Volume per atom and formation energy in crystals that contain iridium

Listed here are 10 crystals that contain iridium with their volume per atom and formation energy, as calculated with SCAN in GPAW.

```
crystal      structure  volume per atom (Å³)  formation energy (eV/atom)
CuIr           WC type                12.887                        0.13
IrRu           WC type                13.562                       -0.04
LiIr           WC type                12.905                       -0.31
Nb6IrSn           Pm-3                17.553                       -0.37
MgZrTlIr         F-43m                17.798                       -0.42
Nb3Ir            Pm-3n                16.768                       -0.58
MgZrInIr         F-43m                17.565                       -0.67
Al2Ir     antifluorite                16.415                       -0.91
Al2PtIr        Heusler                13.548                       -1.10
AlIr         CsCl type                13.082                       -1.19
```

I find no clear connection between formation energy and volume per atom among these crystals. No crystal here exceeds the volume per atom of MgZrTlIr, which is 17.798 Å³, and none falls below that of CuIr, which is 12.887 Å³.